Computed density of states near the Fermi level, work function, band gap and surface energy of films that contain indium

This table collects calculated density of states near the Fermi level, work function, band gap and surface energy for 15 films that contain indium. The calculations used PBEsol and were carried out in VASP.

| crystal | crystal structure | film | DOS within 0.2 eV of the Fermi level (states/eV per atom) | work function (eV) | band gap (eV) | surface energy (J/m²) |
|---|---|---|---|---|---|---|
| InC(0001) | P6_3/mmc | 5.0 Å | 0.7 | 4.498 | 0.0 | 0.542 |
| GaInSe2(110) | P4/mmm | 5.7 Å | 0.3 | 4.449 | 0.0 | 0.205 |
| Ti2InC(11-20) | P6_3/mmc | 7.8 Å | 0.9 | 3.438 | 0.0 | 2.451 |
| Ti2InNi2(100) | P4_2/mnm | 3.4 Å | 1.3 | 3.984 | 0.0 | 2.114 |
| In2Cd(001) | C2/m | 22.8 Å | 0.4 | 4.053 | 0.0 | 0.408 |
| InAu3O2(0001) | R-3m | 13.5 Å | 0.0 | 4.572 | 0.0 | 0.133 |
| In5Sn(010) | C2/m | 3.4 Å | 0.6 | 4.096 | 0.0 | 0.518 |
| Li2InAg(110) | F-43m | 9.2 Å | 0.3 | 3.953 | 0.0 | 0.849 |
| BaIn4(100) | I4/mmm | 9.9 Å | 0.5 | 3.770 | 0.0 | 0.583 |
| InNi3(10-10) | P6_3/mmc | 4.6 Å | 1.3 | 4.518 | 0.0 | 1.532 |
| InNi2Bi(100) | Pmn2_1 | 4.0 Å | 0.8 | 4.081 | 0.0 | 0.888 |
| Na2Li4InSb(10-10) | R-3m | 4.2 Å | 0.3 | 2.567 | 0.0 | 0.545 |
| In4CuAg(100) | I422 | 13.5 Å | 0.4 | 4.060 | 0.0 | 0.693 |
| Cr2In(110) | I4/mmm | 10.6 Å | 1.0 | 4.677 | 0.0 | 1.661 |
| In2Te(010) | C2/m | 10.9 Å | 0.4 | 4.179 | 0.0 | 0.346 |

Across the table, Ti2InC(11-20) is at the top end of the surface energy range with 2.451 J/m², and InAu3O2(0001) is at the bottom end with 0.133 J/m². Crystals with a higher density of states near the Fermi level tend to have a higher surface energy as well, though not without exception. The tendency does not hold for In5Sn(010) and Li2InAg(110). Although In5Sn(010) has a higher density of states near the Fermi level (0.6 states/eV per atom against 0.3 states/eV per atom), its surface energy is lower (0.518 J/m² against 0.849 J/m²). Crystals that contain nickel, 3 in total, average 1.511 J/m² in surface energy, compared with 0.745 J/m² for the remaining ones.